Calculated density of states near the Fermi level, distance to the site's neighbours, change in volume per atom and maximum atomic spin moment of point defects in crystals that contain nickel

For 10 point defects in crystals that contain nickel, the density of states near the Fermi level, distance to the site's neighbours, change in volume per atom and maximum atomic spin moment were calculated with r2SCAN, using VASP. The values are collected below.

```
crystal    crystal structure                      defect  DOS within 0.4 eV of the Fermi level (states/eV per atom)  mean distance to neighbours (Å)  change in volume (%)  max. spin moment of an atom (μB)
Mn2Ni5Pt              P4/mmm                       5% Cu                                                      0.611                            2.542                   0.3                              3.74
Co3Ni3Pt2               P4mm                    8.33% Zn                                                      0.913                            2.607                   0.6                              2.06
Ni2Pd                   Immm                      25% Pt                                                      0.954                            2.651                   7.8                              0.98
MnAl2Ni3              P4/mmm  Fe-doped, cell of 24 atoms                                                      0.457                            2.479                   0.2                              3.81
CoNi3B2                 Fmm2                    16.7% Fe                                                      0.682                            2.460                   0.4                              2.62
FeNiPdPt                Pmmm                      25% Co                                                      0.584                            2.606                  -2.2                              3.37
NiPdGe                P4/nmm                      25% Fe                                                      0.337                            2.619                   1.4                              2.22
MnNi2Sn              Heusler                      25% Sb                                                      0.546                            2.590                   0.2                              3.92
CoNiPt                  P3m1                      25% Pd                                                      0.898                            2.655                   3.1                              2.09
MnNiSb          half-Heusler                      25% Ge                                                      0.341                            2.460                  -3.8                              3.93
```

- The change in volume per atom is largest for Ni2Pd with 25% Pt (7.8 %) and smallest for MnNiSb with 25% Ge (-3.8 %).
- As a tendency, the crystals with the larger maximum atomic spin moments are those with the smaller changes in volume per atom, with some exceptions.
- Compare Fe-doped MnAl2Ni3 and FeNiPdPt with 25% Co: the maximum atomic spin moment is 3.81 μB for Fe-doped MnAl2Ni3 and 3.37 μB for FeNiPdPt with 25% Co, while the change in volume per atom is 0.2 % and -2.2 %. So here the larger maximum atomic spin moment goes with the larger change in volume per atom.